The minimum direct gap and formation energy shown here for 15 crystals of three elements come from PBE calculations run in VASP 6.6.1.

| crystal | structure | minimum direct gap (eV) | formation energy (eV/atom) |
|---|---|---|---|
| Mg3ZnO4 | P-6m2 | 2.66 | -2.36 |
| Sc6GaN7 | R-3m | 1.16 | -1.63 |
| ZnPb2O3 | Immm | 0.88 | -0.97 |
| CuAuI2 | P3m1 | 0.30 | -0.13 |
| Zn4TeSe3 | P-43m | 0.95 | -0.63 |
| Mg3BeO4 | Cm | 3.74 | -2.58 |
| TiCoSb | half-Heusler | 1.70 | -0.66 |
| Mg2Cd3O5 | C2/m | 1.36 | -1.63 |
| NaLi7O4 | R-3m | 2.51 | -1.51 |
| Al5BiSb4 | R3m | 0.70 | -0.11 |
| NaMgAs | P6_3/mmc | 0.43 | -0.52 |
| Al5Sb4P | R3m | 0.22 | -0.21 |
| ZnCdTe2 | P6_3mc | 0.61 | -0.44 |
| Cd2As3I | C2/c | 1.08 | -0.24 |
| Zr3GeO8 | P2/m | 2.25 | -2.92 |

The highest formation energy in the table belongs to Al5BiSb4, at -0.11 eV/atom, and the lowest formation energy belongs to Zr3GeO8, at -2.92 eV/atom. Crystals with a larger minimum direct gap tend to have a lower formation energy.

Mg3ZnO4 and Zr3GeO8 go against the trend. With 2.66 eV against 2.25 eV, Mg3ZnO4 has the larger minimum direct gap, yet its formation energy of -2.36 eV/atom is higher than the -2.92 eV/atom of Zr3GeO8. On average, the formation energy is -1.99 eV/atom for the 6 crystals that contain oxygen and -0.51 eV/atom for the rest.